Here we compare substitution energy, distance to the site's neighbours and change in volume per atom for 6 lanthanum-doped crystals. The values come from calculations with MACE-MPA-0, run in MACE.

| crystal | crystal structure | defect | substitution energy (eV) | mean distance to neighbours (Å) | change in volume (%) |
|---|---|---|---|---|---|
| BaTiO3 | Amm2 | La-doped, cell of 30 atoms | −1.6 | 2.796 | −2.238 |
| ThCu2Si2 | I4/mmm | La-doped, cell of 25 atoms | −0.1 | 3.197 | 0.546 |
| CeB6 | Pm-3m | La-doped, cell of 28 atoms | −0.2 | 3.044 | 1.226 |
| Li | bcc | La-doped, cell of 54 atoms | 0.7 | 3.247 | 1.453 |
| AcN | wurtzite | La-doped, cell of 36 atoms | −0.5 | 2.468 | −1.184 |
| Ba3P | P6_3/mcm | La-doped, cell of 24 atoms | 0.2 | 2.767 | −3.610 |

Crystals with a larger change in volume per atom mostly have a larger distance to the site's neighbours as well. The trend is not strict. One exception is La-doped CeB6 compared with La-doped ThCu2Si2. The change in volume per atom of La-doped CeB6 is larger (1.226 % against 0.546 %). Its distance to the site's neighbours, 3.044 Å, is still smaller than the 3.197 Å of La-doped ThCu2Si2. The largest change in volume per atom belongs to La-doped Li (1.453 %). The smallest change in volume per atom belongs to La-doped Ba3P (−3.610 %).

Neutral defects are considered. Atoms are exchanged with the pure elements when the energies are computed.